In the following table you will find 15 aluminium vacancies together with their maximum shift of a host atom, outward shift of the neighbours and defect formation energy. All of these numbers were calculated with SevenNet-0 in SevenNet.

```
crystal     crystal structure                                                                  defect  max. shift of a host atom (Å)  mean outward shift of neighbours (Å)  defect formation energy (eV)
Al3InO6                    R3                              Al vacancy (site 2 of 3), cell of 39 atoms                            0.3                                  0.20                         11.31
LaAlO3                 I4/mcm                                            Al vacancy, cell of 39 atoms                            0.1                                  0.09                         11.18
AlGaIn2O6                  R3                                            Al vacancy, cell of 39 atoms                            0.2                                  0.20                         11.04
AlInO3                    R3c                                            Al vacancy, cell of 39 atoms                            0.3                                  0.18                         11.02
AlN                         –                                     Al vacancy, sheet, cell of 31 atoms                            0.0                                  0.01                          8.73
GaAl3As4                   Pm                              Al vacancy (site 3 of 6), cell of 31 atoms                            0.3                                 -0.24                          2.44
Al4GaSbAs4                R3m                              Al vacancy (site 2 of 4), cell of 29 atoms                            0.3                                 -0.21                          2.14
Hf2AlW2C3               P-3m1                                            Al vacancy, cell of 47 atoms                            0.3                                  0.03                          1.91
Zr6Al2Fe                P-62m                                            Al vacancy, cell of 26 atoms                            0.4                                 -0.06                          1.87
HfAl3                  I4/mmm                              Al vacancy (site 2 of 3), cell of 31 atoms                            0.0                                 -0.01                          1.71
Al2SbAs                 P-4m2                                            Al vacancy, cell of 31 atoms                            0.4                                 -0.22                          1.45
AlGaInSb3                Imm2     Al vacancy, +2% biaxial strain in the (100) plane, cell of 29 atoms                            0.2                                 -0.23                          1.24
MgAlB4                   Immm                                            Al vacancy, cell of 23 atoms                            0.0                                  0.01                          1.15
BaLaAl2Si2             P6/mmm                                            Al vacancy, cell of 35 atoms                            0.5                                 -0.47                          0.77
Al                        hcp  Al vacancy, −2.4% biaxial strain in the (0001) plane, cell of 35 atoms                            0.0                                 -0.03                          0.57
```

- Crystals with a higher defect formation energy mostly have a larger outward shift of the neighbours as well.
- The Al vacancy in GaAl3As4 and the Al vacancy in MgAlB4 go against this: with 2.44 eV against 1.15 eV, the Al vacancy in GaAl3As4 has the higher defect formation energy, while its outward shift of the neighbours (-0.24 Å) is smaller than that of the Al vacancy in MgAlB4 (0.01 Å).
- The defect formation energy ranges from 0.57 eV for the Al vacancy in Al to 11.31 eV for the Al vacancy in Al3InO6.

The defects are neutral, and their energies are for atoms exchanged with the pure elements.